Computed change in volume per atom, maximum gap near the Fermi level and distance to the site's neighbours for lead-doped crystals

The table below lists the change in volume per atom, maximum gap near the Fermi level and distance to the site's neighbours of 12 lead-doped crystals, all of which were calculated with PBEsol in the unnamed plane-wave code.

```
crystal      crystal structure                      defect  change in volume (%)  max. gap near the Fermi level (eV)  mean distance to neighbours (Å)
LaBi2IO4                P4/mmm  Pb-doped, cell of 32 atoms                   0.2                                 1.2                             2.36
CdSiP2                   I-42d  Pb-doped, cell of 40 atoms                   1.5                                 0.6                             2.78
ZrO2                    P2_1/c  Pb-doped, cell of 24 atoms                   1.8                                 2.3                             2.22
Sc2Ge2Te4Se                 Cm  Pb-doped, cell of 36 atoms                   2.0                                 0.5                             3.09
GaAgO2                    R-3m  Pb-doped, cell of 28 atoms                   2.3                                 1.2                             2.31
SrAl4O7                   C2/c  Pb-doped, cell of 48 atoms                   2.7                                 2.5                             2.20
Mg2C              antifluorite  Pb-doped, cell of 48 atoms                   2.7                                 0.5                             2.59
ZnTe                  wurtzite  Pb-doped, cell of 36 atoms                   3.0                                 0.8                             3.03
GaCuO2                  Pna2_1  Pb-doped, cell of 32 atoms                   3.6                                 0.5                             2.58
Sc2GaInN4               P2_1/m  Pb-doped, cell of 32 atoms                   3.7                                 0.8                             2.32
MgO2                      Pa-3  Pb-doped, cell of 48 atoms                   4.0                                 2.6                             2.43
ScVO4                   I4_1/a  Pb-doped, cell of 24 atoms                   4.7                                 2.2                             2.06
```

The 7 crystals that contain oxygen have a mean maximum gap near the Fermi level of 1.8 eV, while the remaining crystals average 0.6 eV. Crystals with a larger maximum gap near the Fermi level tend to have a smaller distance to the site's neighbours, although the trend is not strict. One pair that departs from this trend is Pb-doped ZnTe and Pb-doped GaCuO2. Although the maximum gap near the Fermi level of Pb-doped ZnTe is larger (0.8 eV compared with 0.5 eV), its distance to the site's neighbours of 3.03 Å is larger than the 2.58 Å found for Pb-doped GaCuO2.